Calculated maximum zone-centre phonon frequency without LO shift and mean nearest-neighbour distance of crystals that contain antimony

The maximum zone-centre phonon frequency without LO shift and mean nearest-neighbour distance shown here for 8 crystals that contain antimony were not measured but calculated, with PBE+D3 as implemented in GPAW.

```
crystal             max. phonon at Γ, no LO shift (cm⁻¹)  mean nearest-neighbour distance (Å)
InBSbAs (P3m1)                                       570                               2.2905
AlGaSbAs (P3m1)                                      352                               2.5337
Ga4Bi2SbP (I-42m)                                    321                               2.5403
AlSb (zinc blende)                                   310                               2.6772
In2SbP (P-4m2)                                       275                               2.6554
GaSb (zinc blende)                                   217                               2.6701
InSb (wurtzite)                                      173                               2.8349
InSb (zinc blende)                                   171                               2.8371
```

The highest maximum zone-centre phonon frequency without LO shift in the table was found for InBSbAs (570 cm⁻¹), the lowest for InSb (zinc blende) (171 cm⁻¹). In most cases, a higher maximum zone-centre phonon frequency without LO shift was accompanied by a smaller mean nearest-neighbour distance. This did not hold for AlSb and In2SbP. The maximum zone-centre phonon frequency without LO shift of AlSb, 310 cm⁻¹, exceeded that of In2SbP, 275 cm⁻¹, but the mean nearest-neighbour distance of AlSb was larger, at 2.6772 Å against 2.6554 Å. In the series AlSb 310 cm⁻¹, GaSb 217 cm⁻¹, InSb (zinc blende) 171 cm⁻¹, where a single element was replaced by the next one down its group, the maximum zone-centre phonon frequency without LO shift fell at each step.